## Lattice parameter a and net spin moment per atom for crystals of space group Im-3

For 12 crystals of space group Im-3, the lattice parameter a and net spin moment per atom below were calculated with PBE+U using VASP 6.6.1. Mean atomic masses follow from the formulas, not from the calculations.

| crystal | a (Å) | net moment per atom (μB) | mean atomic mass (u) |
|---|---|---|---|
| EuCu4P12 | 8.20 | 0.4 | 46 |
| YFe4Ni3O12 | 7.46 | 1.1 | 34 |
| Cr4CdSb3O12 | 7.75 | 0.6 | 44 |
| BaCr7O12 | 7.55 | 1.0 | 35 |
| CaMn3Ge4O12 | 7.46 | 0.2 | 34 |
| CaMn4Cu3O12 | 7.40 | 0.7 | 32 |
| BaMn4Cu3O12 | 7.51 | 0.8 | 37 |
| SrMn4Cu3O12 | 7.45 | 0.7 | 34 |
| YCr4Ni3O12 | 7.40 | 0.8 | 33 |
| LaMg3Mn4O12 | 7.46 | 0.7 | 31 |
| SrMn7O12 | 7.54 | 1.4 | 33 |
| Cr7AgO12 | 7.46 | 0.9 | 33 |

A higher mean atomic mass tends to go with a larger lattice parameter a. YFe4Ni3O12 and SrMn7O12 run against the tendency. YFe4Ni3O12 has the higher mean atomic mass, 34 u against 33 u, yet the smaller lattice parameter a, 7.46 Å against 7.54 Å. The lattice parameter a rises at every step down the group: CaMn4Cu3O12 7.40 Å, SrMn4Cu3O12 7.45 Å, BaMn4Cu3O12 7.51 Å.